The table below lists the band gap, electron affinity and ionisation energy of 8 films that contain indium, calculated with r2SCAN+rVV10 in the unnamed plane-wave code. Structural relaxation had been carried out beforehand with PBEsol, and the resulting structures were used without further change.

```
crystal            crystal structure    film  band gap (eV)  electron affinity (eV)  ionisation energy (eV)
In3AsPN(11-20)                  P3m1   4.0 Å            1.9                   3.751                    5.62
AlGaInSb2P(110)               C222_1  17.2 Å            1.0                   3.734                    4.69
AlInCu2O4(10-10)               P-3m1   8.0 Å            0.6                   4.245                    4.88
AlIn4As2P3(11-20)                R3m   6.2 Å            0.8                   4.648                    5.42
AlInAsP(11-20)                   R3m  12.2 Å            1.3                   4.098                    5.40
AlIn2Cu3O6(100)                 C2/m  15.2 Å            0.7                   4.352                    5.02
GaIn3AsN3(11-20)                P3m1   5.4 Å            0.2                   4.701                    4.94
La2ScInO6(010)                P2_1/c  11.7 Å            3.3                   2.624                    5.93
```

Crystals with a higher ionisation energy tend to have a larger band gap as well, although the relation is not strict. Compared with AlGaInSb2P(110), AlIn2Cu3O6(100) has the higher ionisation energy (5.02 eV against 4.69 eV) and nevertheless the smaller band gap (0.7 eV against 1.0 eV), contrary to the tendency.